# Calculated density, bulk modulus and formation energy of crystals that contain copper

Calculations with HSE06 in the unnamed plane-wave code give the density, bulk modulus and formation energy of the 14 crystals that contain copper collected in the table.

```
crystal        structure  density (g/cm³)  bulk modulus (GPa)  formation energy (eV/atom)
TiAl5Cu           P4/mmm              3.7                 101                      -0.228
MgCu2SiSe2S2        Fmm2              4.1                  67                      -0.766
BeCu3S4            P-43m              4.1                  87                      -0.351
GaCdCuS3              Cm              4.5                  68                      -0.714
Zr3Al3NiCu2        P-62m              6.1                 133                      -0.563
TiCu2             P6/mmm              7.3                 137                      -0.034
Ti3Co4Cu            R-3m              7.6                 205                      -0.077
AlCu2Mo           P4/mmm              7.9                 172                       0.035
In8CoCuPd2        I4/mmm              8.3                  83                      -0.227
CoCu3         Cu3Au type              8.5                 128                       0.002
Cu5Ag             P4/mmm              9.1                 117                       0.045
NbCu6Mo           P4/mmm              9.1                 173                       0.299
Cd8CuPt3           Pm-3m              9.9                  73                      -0.202
Cu2Ir          CdI2 type             13.8                 205                       0.073
```

The formation energy ranges from -0.766 eV/atom for MgCu2SiSe2S2 to 0.299 eV/atom for NbCu6Mo. Crystals with a higher formation energy mostly have a higher density as well. Not every pair fits, however. For AlCu2Mo and Cd8CuPt3 the formation energy is 0.035 eV/atom and -0.202 eV/atom, and the density is 7.9 g/cm³ and 9.9 g/cm³, so the higher formation energy here goes with the lower density. Among the crystals listed, 3 contain sulfur. Their formation energy averages -0.610 eV/atom, compared with -0.080 eV/atom for the others. With a formation energy of -0.228 eV/atom, TiAl5Cu is very close to In8CoCuPd2, at -0.227 eV/atom. The density is another matter: 3.7 g/cm³ for TiAl5Cu, 8.3 g/cm³ for In8CoCuPd2.